### Point defects in crystals that contain selenium: calculated distance to the site's neighbours and change in volume per atom

Listed below are 19 point defects in crystals that contain selenium together with their distance to the site's neighbours and change in volume per atom. These values were obtained from calculations with rVV10 performed in the unnamed plane-wave code.

```
crystal        crystal structure                      defect  mean distance to neighbours (Å)  change in volume (%)
TiSe2                  CdI2 type  Hf-doped, cell of 27 atoms                            2.668                 2.011
Ta2W2Te3Se2S3               P3m1                    12.5% Bi                            2.963                 1.636
WMo3Te6Se2                  P3m1                    11.1% Al                            2.794                 1.115
W4Te3Se5                      Cm  Nb-doped, cell of 24 atoms                            2.626                 0.592
W2TeSe3                     Imm2  Ta-doped, cell of 24 atoms                            2.613                 0.532
InSe                         R3m  Hf-doped, cell of 28 atoms                            2.625                 0.531
W4Te7Se                       Cm   I-doped, cell of 24 atoms                            2.808                 0.468
GeSb2Se4                     R3m                    14.3% In                            2.796                 0.368
NbSe2                   P6_3/mmc  Ta-doped, cell of 24 atoms                            2.628                -0.030
Pt5Te2Se8                   P3m1   P-doped, cell of 60 atoms                            2.462                -0.419
Mo2Te3Se                    P3m1  Sb-doped, cell of 36 atoms                            2.801                -0.613
GeSe                        Pnma  Br-doped, cell of 32 atoms                            2.942                -0.687
TaSe2                        R3m   S-doped, cell of 24 atoms                            2.474                -0.892
Sb2TeSe2                     R3m  Ge-doped, cell of 35 atoms                            2.921                -0.991
GaInSeS                    P-6m2   P-doped, cell of 32 atoms                            2.369                -1.078
WMo3Te7Se                   P3m1                    14.3% Sb                            2.813                -1.382
SnSe2                  CdI2 type   P-doped, cell of 27 atoms                            2.638                -1.831
HgSe                      P3_221  Ni-doped, cell of 24 atoms                            2.388                -3.961
Pd2Se3S                     P2_1                    8.33% Bi                            2.734                -4.770
```

The largest distance to the site's neighbours in the table was found for Ta2W2Te3Se2S3 with 12.5% Bi (2.963 Å), the smallest for P-doped GaInSeS (2.369 Å). The values in the table gave no indication that the change in volume per atom depended on the distance to the site's neighbours in a systematic way.